Below are the band gap, surface energy and mean nearest-neighbour distance of 15 films with (11-20) faces that contain antimony. Every value was computed with r2SCAN using the unnamed code.

```json
[
  {"crystal": "InBSbN(11-20)", "crystal structure": "R3m", "film": "7.2 Å", "band gap (eV)": 0.000, "surface energy (J/m²)": 0.55, "mean nearest-neighbour distance (Å)": 1.8326},
  {"crystal": "Li2TaSbO6(11-20)", "crystal structure": "R-3", "film": "7.8 Å", "band gap (eV)": 2.782, "surface energy (J/m²)": 1.62, "mean nearest-neighbour distance (Å)": 1.9081},
  {"crystal": "CaSb2O6(11-20)", "crystal structure": "P-31m", "film": "5.3 Å", "band gap (eV)": 2.875, "surface energy (J/m²)": 1.28, "mean nearest-neighbour distance (Å)": 1.9514},
  {"crystal": "GaInSbN(11-20)", "crystal structure": "R3m", "film": "7.7 Å", "band gap (eV)": 0.189, "surface energy (J/m²)": 0.31, "mean nearest-neighbour distance (Å)": 2.1366},
  {"crystal": "AlBSb2(11-20)", "crystal structure": "R3m", "film": "6.1 Å", "band gap (eV)": 0.000, "surface energy (J/m²)": 0.48, "mean nearest-neighbour distance (Å)": 2.2531},
  {"crystal": "Nb2SbC(11-20)", "crystal structure": "P6_3/mmc", "film": "6.6 Å", "band gap (eV)": 0.000, "surface energy (J/m²)": 1.88, "mean nearest-neighbour distance (Å)": 2.3115},
  {"crystal": "Ni2SbAs(11-20)", "crystal structure": "P-6m2", "film": "5.6 Å", "band gap (eV)": 0.000, "surface energy (J/m²)": 1.09, "mean nearest-neighbour distance (Å)": 2.3917},
  {"crystal": "ZnSnSbAs(11-20)", "crystal structure": "R3m", "film": "6.4 Å", "band gap (eV)": 0.000, "surface energy (J/m²)": 0.57, "mean nearest-neighbour distance (Å)": 2.5570},
  {"crystal": "Al3InSb3As(11-20)", "crystal structure": "R3m", "film": "17.3 Å", "band gap (eV)": 0.671, "surface energy (J/m²)": 0.96, "mean nearest-neighbour distance (Å)": 2.5857},
  {"crystal": "Li4CuAuSb2(11-20)", "crystal structure": "R3m", "film": "11.3 Å", "band gap (eV)": 0.315, "surface energy (J/m²)": 0.50, "mean nearest-neighbour distance (Å)": 2.6394},
  {"crystal": "In4CdSb4S(11-20)", "crystal structure": "R3m", "film": "4.5 Å", "band gap (eV)": 1.477, "surface energy (J/m²)": 0.33, "mean nearest-neighbour distance (Å)": 2.6864},
  {"crystal": "GaInSb2(11-20)", "crystal structure": "P3m1", "film": "9.1 Å", "band gap (eV)": 1.161, "surface energy (J/m²)": 0.39, "mean nearest-neighbour distance (Å)": 2.6880},
  {"crystal": "AlGa2In2Sb5(11-20)", "crystal structure": "R3m", "film": "6.8 Å", "band gap (eV)": 0.356, "surface energy (J/m²)": 0.51, "mean nearest-neighbour distance (Å)": 2.7054},
  {"crystal": "Sb(11-20)", "crystal structure": "R-3m", "film": "8.7 Å", "band gap (eV)": 0.000, "surface energy (J/m²)": 0.37, "mean nearest-neighbour distance (Å)": 2.8537},
  {"crystal": "Sb3Te2(11-20)", "crystal structure": "R-3m", "film": "10.5 Å", "band gap (eV)": 0.000, "surface energy (J/m²)": 0.44, "mean nearest-neighbour distance (Å)": 2.8843}
]
```

The table shows no clear relationship between the mean nearest-neighbour distance and the band gap.